# Table of volume per atom, Debye temperature, maximum atomic spin moment and Fermi velocity for crystals of the Cu3Au type

Calculations with PBEsol in VASP gave the volume per atom, Debye temperature, maximum atomic spin moment and Fermi velocity of 10 crystals of the Cu3Au type, which are collected in this table.

\begin{tabular}{lrrrr}
\hline
crystal & volume per atom (Å³) & elastic Debye temperature (K) & max. spin moment of an atom (μB) & mean Fermi velocity (×10⁵ m/s) \\
\hline
GdPt3 & 17.0 & 272.9 & 6.79 & 4.2 \\
MnAg3 & 16.3 & 237.0 & 4.03 & 5.2 \\
MnCu3 & 12.0 & 368.9 & 3.56 & 3.1 \\
Fe3Sn & 13.1 & 391.5 & 2.20 & 2.4 \\
CoCu3 & 11.1 & 372.0 & 1.29 & 2.3 \\
Fe3Mo & 11.3 & 541.2 & 0.66 & 3.2 \\
Mn3Pd & 11.4 & 604.5 & 0.55 & 3.2 \\
Ni3Cu & 10.6 & 471.8 & 0.49 & 2.7 \\
AgRu3 & 14.1 & 434.4 & 0.48 & 3.5 \\
Co3Mo & 11.1 & 582.8 & 0.20 & 2.4 \\
\hline
\end{tabular}

The highest Debye temperature in the table, 604.5 K, was found for Mn3Pd. The lowest, 237.0 K, was found for MnAg3. In most cases, a larger maximum atomic spin moment went with a lower Debye temperature. Fe3Mo and AgRu3 went against this. With a maximum atomic spin moment of 0.66 μB, Fe3Mo exceeded AgRu3, at 0.48 μB, yet the Debye temperature of Fe3Mo was 541.2 K and thus higher than the 434.4 K of AgRu3.